# Calculated elastic constant C11 and lattice parameter a for crystals with the cubic Laves structure

Calculations with PET-OMat-S in UPET 0.3.1 give the elastic constant C11 and lattice parameter a of the 15 crystals with the cubic Laves structure shown in the table.

| crystal | C11 (GPa) | a (Å) |
|---|---|---|
| NbOs2 | 385 | 7.3082 |
| Co2Mo | 364 | 6.5992 |
| TaZn2 | 278 | 7.1097 |
| HfCo2 | 251 | 6.8614 |
| HfFe2 | 187 | 6.9458 |
| CaPt2 | 182 | 7.7065 |
| ThRu2 | 168 | 7.6749 |
| ZrNb2 | 153 | 7.8779 |
| CaNi2 | 138 | 7.1715 |
| CaPd2 | 123 | 7.7398 |
| BaAl2 | 92 | 8.5403 |
| NaCu2 | 92 | 7.2185 |
| Au2Pb | 90 | 8.1109 |
| ThFe2 | 82 | 7.3723 |
| In2Pb | 39 | 8.9173 |

Of all entries, NbOs2 has the highest elastic constant C11 (385 GPa) and In2Pb the lowest (39 GPa). A higher elastic constant C11 mostly goes with a smaller lattice parameter a in this table.

The trend does not hold for every pair. NbOs2 has the higher elastic constant C11 (385 GPa against 187 GPa), yet its lattice parameter a is larger than that of HfFe2 (7.3082 Å against 6.9458 Å). In the series CaNi2 138 GPa, CaPd2 123 GPa, CaPt2 182 GPa, one element moves down a group of the periodic table, but the elastic constant C11 does not change in one direction throughout.